# Volume per atom and maximum zone-centre phonon frequency without LO shift of crystals that contain barium

The table lists the volume per atom and maximum zone-centre phonon frequency without LO shift of 13 crystals that contain barium, calculated with MACE-MPA-0 in MACE.

| crystal | structure | volume per atom (Å³) | max. phonon at Γ, no LO shift (cm⁻¹) |
|---|---|---|---|
| BaHfAl2O6 | Imm2 | 11.31 | 746 |
| BaSrScSbO6 | R3 | 13.91 | 727 |
| Ba2HfTiO6 | P4mm | 14.17 | 723 |
| BaLiLaHf3O9 | P3m1 | 14.29 | 829 |
| BaCuO2 | Cmmm | 16.03 | 474 |
| BaCaYBiO6 | F-43m | 16.08 | 733 |
| BaCO3 | R3m | 16.12 | 1378 |
| Ba2TaBiO6 | Amm2 | 17.34 | 748 |
| Ba2TiNbS6 | P-3m1 | 23.73 | 356 |
| BaAu4Sb2 | R-3m | 25.71 | 121 |
| BaCaGa4 | Pmmm | 26.33 | 204 |
| Ba2TlPCl2 | P-6m2 | 36.15 | 236 |
| BaPb2 | CdI2 type | 37.80 | 103 |

The maximum zone-centre phonon frequency without LO shift ranges from 103 cm⁻¹ for BaPb2 to 1378 cm⁻¹ for BaCO3. Crystals with a larger volume per atom mostly have a lower maximum zone-centre phonon frequency without LO shift. BaCO3 and BaSrScSbO6 run counter to this tendency. The volume per atom of BaCO3 (16.12 Å³) exceeds that of BaSrScSbO6 (13.91 Å³), whereas the maximum zone-centre phonon frequency without LO shift of BaCO3 (1378 cm⁻¹) is higher than that of BaSrScSbO6 (727 cm⁻¹). The 8 crystals that contain oxygen have a mean maximum zone-centre phonon frequency without LO shift of 795 cm⁻¹, the others a mean of 204 cm⁻¹.

Calculations of this kind do not show whether all of these crystals can be made. Some of them exist only on paper.